Crystals that contain titanium: calculated Poisson's ratio, shear modulus and volume per atom

The Poisson's ratio, shear modulus and volume per atom given here for 12 crystals that contain titanium are results of MACE-MPA-0 calculations run in MACE 0.3.16.

\begin{tabular}{lrrr}
\hline
crystal & Poisson's ratio & shear modulus (GPa) & volume per atom (Å³) \\
\hline
HfTi2N3 (P2/m) & 0.265 & 143 & 10.37 \\
ZrHfTi2Cr2N6 (C2) & 0.311 & 95 & 10.11 \\
Zr2TiNbSi8 (Pmm2) & 0.232 & 94 & 15.68 \\
Ba3TiSn2O9 (P4/mmm) & 0.243 & 87 & 14.11 \\
Ti2RuMo2 (I4/mmm) & 0.333 & 85 & 15.49 \\
Ti2W3Si4 (C2/m) & 0.356 & 69 & 14.49 \\
ZrTiV2O8 (P1) & 0.318 & 63 & 11.10 \\
Ba2TiPbO6 (Amm2) & 0.259 & 48 & 15.28 \\
TiNbSe4 (Pmn2\_1) & 0.174 & 42 & 22.06 \\
Zr6TiTe2 (P-62m) & 0.332 & 41 & 21.88 \\
Ti4Pt4SnPb3 (P-43m) & 0.356 & 38 & 20.99 \\
SrTiNiAs2 (I-4m2) & 0.315 & 29 & 20.57 \\
\hline
\end{tabular}

HfTi2N3 has the highest shear modulus in the set, 143 GPa, while SrTiNiAs2 has the lowest shear modulus, 29 GPa. Crystals with a larger volume per atom tend to have a lower shear modulus. An exception appears when Zr2TiNbSi8 is compared with ZrTiV2O8. With a volume per atom of 15.68 Å³ against 11.10 Å³, Zr2TiNbSi8 has the larger volume per atom, while its shear modulus (94 GPa) is higher than that of ZrTiV2O8 (63 GPa).